Calculations with LDA in VASP gave the mean nearest-neighbour distance and density of 9 crystals that contain platinum. The table shows the results. The formula alone gives the mean atomic mass. No calculation is needed for it.

\begin{tabular}{lrrr}
\hline
crystal & mean atomic mass (u) & mean nearest-neighbour distance (Å) & density (g/cm³) \\
\hline
GaPt2 (P-62m) & 153.3 & 2.609 & 17.61 \\
MgAg2Pt2Pb (Imm2) & 139.6 & 2.780 & 12.79 \\
Zr4ZnPt (C2/m) & 104.2 & 2.844 & 9.06 \\
ZrPt2Si3 (Pmc2\_1) & 94.3 & 2.444 & 9.91 \\
Ba2Pt3O8 (R-3m) & 76.0 & 2.093 & 8.31 \\
Ti4ZnPt (C2/m) & 75.3 & 2.674 & 8.29 \\
Al4Ni3Pt (R3) & 59.9 & 2.404 & 8.03 \\
Al5Pt (I4/mcm) & 55.0 & 2.585 & 5.55 \\
Mg2PtO4 (Imma) & 44.0 & 1.981 & 6.78 \\
\hline
\end{tabular}

The density ranges from 5.55 g/cm³ for Al5Pt to 17.61 g/cm³ for GaPt2. The mean atomic mass and the density tend to rise together. A higher mean atomic mass usually goes with a higher density. Zr4ZnPt and ZrPt2Si3 go against this trend. Zr4ZnPt has the higher mean atomic mass of the two, 104.2 u against 94.3 u. Yet its density is lower: 9.06 g/cm³ against 9.91 g/cm³. Zr4ZnPt is less dense than ZrPt2Si3, although its atoms are heavier. The reason is that they take up more room: 19.105 Å³ per atom against 15.795 Å³.